**Maximum zone-centre phonon frequency without LO shift, density and mean nearest-neighbour distance across crystals of space group P4/mmm**

The following table collects calculated values of the maximum zone-centre phonon frequency without LO shift, density and mean nearest-neighbour distance for 12 crystals of space group P4/mmm. Each value was obtained with MACE-MPA-0, as implemented in MACE 0.3.16.

| crystal | max. phonon at Γ, no LO shift (cm⁻¹) | density (g/cm³) | mean nearest-neighbour distance (Å) |
|---|---|---|---|
| PtIr | 169.5 | 21.6 | 2.758 |
| ZnPd | 175.8 | 9.9 | 2.674 |
| CsBaI2Cl | 205.4 | 3.3 | 3.490 |
| MgTiPd2 | 249.2 | 7.3 | 2.741 |
| CoNiP2 | 283.2 | 6.5 | 2.449 |
| BaPbSO2 | 357.8 | 6.6 | 2.487 |
| CaCuO2 | 564.5 | 4.7 | 2.085 |
| La2Ti2SO5 | 572.9 | 5.8 | 2.188 |
| Ba2TaIrO6 | 638.8 | 8.8 | 2.188 |
| RbLaSn2O6 | 679.5 | 6.6 | 2.218 |
| La2LuScO6 | 755.1 | 6.9 | 2.222 |
| Ca2HfSnO6 | 805.3 | 5.8 | 2.203 |

The mean nearest-neighbour distance ranges from 2.085 Å for CaCuO2 to 3.490 Å for CsBaI2Cl. Crystals with a higher maximum zone-centre phonon frequency without LO shift tend to have a smaller mean nearest-neighbour distance. The tendency does not hold for La2LuScO6 and CaCuO2: La2LuScO6 has the higher maximum zone-centre phonon frequency without LO shift, 755.1 cm⁻¹ against 564.5 cm⁻¹, but a larger mean nearest-neighbour distance, 2.222 Å against 2.085 Å. RbLaSn2O6 and La2Ti2SO5 form a second exception. RbLaSn2O6 has the higher maximum zone-centre phonon frequency without LO shift of the two, at 679.5 cm⁻¹ against 572.9 cm⁻¹. Its mean nearest-neighbour distance, however, is larger than that of La2Ti2SO5, at 2.218 Å against 2.188 Å.